**Crystals that contain barium and their calculated minimum direct gaps**

This entry collects the minimum direct gaps of 12 crystals that contain barium. The values are results of LDA (VWN) calculations performed with FLEUR. These calculations start from structures that had been relaxed with PBEsol. It should be understood that the mean atomic mass follows from the formula and is not a calculated result.

```
crystal,structure,mean atomic mass (u),minimum direct gap (eV)
BaAgSF,P4/nmm,74,1.38
BaCuSF,P4/nmm,63,1.46
KBa2BrO6,Fm-3m,49,1.47
BaSrTi2O6,Fm-3m,42,1.77
BaTi2PbO6,Pmm2,54,2.08
Ba2ZrPbO6,I4/m,67,2.15
BaTiO3,Amm2,47,2.40
BaLiH3,cubic perovskite,29,2.41
Ba2BiSbO6,R-3,70,2.68
Ba2MgWO6,Fm-3m,58,2.90
Ba2BiPO6,Fm-3m,61,2.99
BaZrO3,cubic perovskite,55,3.32
```

For the crystals listed, knowledge of the minimum direct gap gives little indication of the mean atomic mass.